# Calculated band gap and surface energy of films that contain antimony

Listed here are the band gap and surface energy of 7 films that contain antimony, each value calculated with LDA in Quantum ESPRESSO.

```json
[
  {"crystal": "LaAuSb2(100)", "crystal structure": "P4/nmm", "film": "4.4 Å", "band gap (eV)": 0.000, "surface energy (J/m²)": 0.91},
  {"crystal": "IrSbS(010)", "crystal structure": "Pmn2_1", "film": "9.8 Å", "band gap (eV)": 0.000, "surface energy (J/m²)": 2.04},
  {"crystal": "InNi4Sb(11-20)", "crystal structure": "P-6m2", "film": "4.2 Å", "band gap (eV)": 0.000, "surface energy (J/m²)": 1.33},
  {"crystal": "AlSb(110)", "crystal structure": "zinc blende", "film": "10.8 Å", "band gap (eV)": 0.467, "surface energy (J/m²)": 0.71},
  {"crystal": "GaInSb2(11-20)", "crystal structure": "R3m", "film": "8.9 Å", "band gap (eV)": 0.598, "surface energy (J/m²)": 0.53},
  {"crystal": "Ga3SbAsP(100)", "crystal structure": "Imm2", "film": "4.0 Å", "band gap (eV)": 0.820, "surface energy (J/m²)": 0.63},
  {"crystal": "InSb(110)", "crystal structure": "zinc blende", "film": "4.6 Å", "band gap (eV)": 0.988, "surface energy (J/m²)": 0.45}
]
```

The surface energy of IrSbS(010), 2.04 J/m², is the highest in the table, and that of InSb(110), 0.45 J/m², is the lowest. The band gap and the surface energy tend to move in opposite directions, with some exceptions. The tendency does not hold for Ga3SbAsP(100) and GaInSb2(11-20). The band gap of Ga3SbAsP(100) is larger (0.820 eV against 0.598 eV), but its surface energy (0.63 J/m²) is higher than that of GaInSb2(11-20) (0.53 J/m²).